Calculated values of formation energies for crystals that contain carbon

We calculate the formation energies of 7 crystals that contain carbon with PBE in GPAW, and the table below gives the results. The mean atomic mass does not come from the calculations: it follows from the formula.

```
crystal,structure,formation energy (eV/atom),mean atomic mass (u)
Si4Ge3SnC2,Imm2,0.304,47
SiGeC,C2/m,0.376,38
Hf3CN2,I4/mmm,-1.500,96
Hf2TaNbC4,I4/mmm,-0.825,85
WMo6C7,Cm,-0.197,60
Si6Ge5C,Cm,0.179,45
Zr2GeSn2C3,Cmm2,0.374,66
```

The formation energy is highest for SiGeC, at 0.376 eV/atom, and lowest for Hf3CN2, at -1.500 eV/atom. As a tendency, the table pairs a higher mean atomic mass with a lower formation energy. Zr2GeSn2C3 and Si6Ge5C go against this tendency. The mean atomic mass of Zr2GeSn2C3 is higher (66 u against 45 u), yet its formation energy is higher (0.374 eV/atom against 0.179 eV/atom). The 4 crystals that contain germanium have a mean formation energy of 0.308 eV/atom, the others one of -0.841 eV/atom.